# Mean nearest-neighbour distance, density and formation energy for a set of crystals that contain vanadium

For this report I calculated the mean nearest-neighbour distance, density and formation energy of 11 crystals that contain vanadium, using PBEsol in CP2K, and the results are gathered in the table below. It should be said that the mean atomic mass is taken from the formula and is not an output of the calculations.

```
crystal	mean nearest-neighbour distance (Å)	density (g/cm³)	formation energy (eV/atom)	mean atomic mass (u)
V2O5 (I4/mmm)	1.78	2.8	-2.122	25.98
TaVO5 (I4mm)	1.80	4.4	-2.471	44.56
BiVO4 (Cmmm)	1.95	6.9	-1.586	53.99
V2SiS2N2 (P-6m2)	2.07	4.6	-1.018	31.73
V4P2C (P-62m)	2.11	5.7	-0.876	39.68
TaVN2 (Imm2)	2.12	11.3	-1.446	64.98
TaVCN (P31m)	2.13	10.9	-0.814	64.48
VWC2 (Pmm2)	2.14	11.1	-0.207	64.70
V3Pt (Pm-3n)	2.45	10.7	-0.482	86.98
VRuSi (half-Heusler)	2.46	6.5	-0.250	60.03
V4GeSn3 (Cm)	2.56	6.7	0.320	79.07
```

In most cases a larger mean nearest-neighbour distance goes with a higher formation energy. One exception concerns TaVO5 and V2O5. The mean nearest-neighbour distance is larger for TaVO5 (1.80 Å) than for V2O5 (1.78 Å), while the formation energy of TaVO5, at -2.471 eV/atom, is lower than that of V2O5, at -2.122 eV/atom. With nearly equal mean nearest-neighbour distance, 2.12 Å for TaVN2 and 2.14 Å for VWC2, the two crystals still have a clearly different formation energy, -1.446 eV/atom and -0.207 eV/atom.